Using UPET 0.3.1 at the PET-OMat-S level, we obtain the elastic constant C11 and transverse speed of sound of 11 crystals that contain aluminium, listed in the table.

| crystal | structure | C11 (GPa) | transverse speed of sound (km/s) |
|---|---|---|---|
| AlAgS2 | P3m1 | 90.8 | 1.578 |
| Al2CdSe4 | spinel | 80.3 | 2.301 |
| Al2GaSbAs2 | I-4m2 | 108.1 | 2.812 |
| AlGeAsSe | P4/mmm | 131.0 | 2.865 |
| Al2InAs2P | I-4m2 | 118.9 | 2.969 |
| Al6NiCu2 | P-3m1 | 149.6 | 3.120 |
| Al2Cu | antifluorite | 144.2 | 3.228 |
| Al6CoPtRu4 | P4/mmm | 277.4 | 3.355 |
| Al7Cu2Ru5 | P4/mmm | 261.0 | 3.551 |
| Al2AsP | R-3m | 155.4 | 3.563 |
| Al4Ni3Ru | P4/mmm | 253.3 | 3.718 |

Crystals with a higher elastic constant C11 mostly have a higher transverse speed of sound as well. A comparison of Al6CoPtRu4 and Al2AsP runs against this tendency. Al6CoPtRu4 has the higher elastic constant C11 of the two (277.4 GPa against 155.4 GPa), while its transverse speed of sound (3.355 km/s) is lower than that of Al2AsP (3.563 km/s). Calculations of this kind leave open whether each crystal can actually be made, and some of the crystals exist only on paper.